Listed below are 9 crystals that contain antimony with their longitudinal speed of sound and Poisson's ratio, as calculated with PET-OMAD-S in UPET.

```
crystal,structure,longitudinal speed of sound (km/s),Poisson's ratio
TaNbSbAs,Imm2,4.948,0.30
TaNbSb2,Imm2,4.687,0.30
MgSiSbAs,I2_12_12_1,4.490,0.32
Al8Bi2Sb3As3,Fmm2,4.410,0.28
Al3InSb3As,Pm,4.312,0.27
ZnSnSbP,Cc,4.152,0.29
Rh2SbSe8,P-1,3.776,0.27
K2GeSnSb2,P3m1,3.118,0.26
Sb4Te3Se3,P-1,2.901,0.28
```

The crystals with the higher longitudinal speed of sound generally also had the higher Poisson's ratio. An exception was Al3InSb3As: its longitudinal speed of sound of 4.312 km/s was higher than the 2.901 km/s of Sb4Te3Se3, yet its Poisson's ratio, 0.27, was lower than that of Sb4Te3Se3, 0.28.